Each row of the table is one of 7 crystals of space group I-4 that contain oxygen, and the columns give the effective hole mass and band gap. These values were obtained by calculation with r2SCAN in VASP 6.6.1. The geometry of each crystal comes from an earlier relaxation with PBE, a separate method.

\begin{tabular}{lrr}
\hline
crystal & hole mass (mₑ) & band gap (eV) \\
\hline
ZrHfSiGeO8 & 1.562 & 4.61 \\
TiSiO4 & 1.652 & 4.43 \\
ZrHfTiGeO8 & 2.181 & 3.56 \\
Ca2WMoO8 & 2.232 & 3.96 \\
SrCaWMoO8 & 2.485 & 4.07 \\
Hf2VAlO8 & 3.020 & 1.96 \\
LiCdPO4 & 3.921 & 3.66 \\
\hline
\end{tabular}

For effective hole mass, the table runs from 1.562 mₑ for ZrHfSiGeO8 up to 3.921 mₑ for LiCdPO4. Sort the rows by band gap and the effective hole mass mostly drops as you go, so a larger band gap usually means a smaller effective hole mass. Not every pair follows this rule. SrCaWMoO8 has a larger band gap than ZrHfTiGeO8 (4.07 eV against 3.56 eV), yet its effective hole mass is larger: 2.485 mₑ against 2.181 mₑ. These calculations do not settle whether all of the crystals can be made. Some of them have so far only been studied on paper.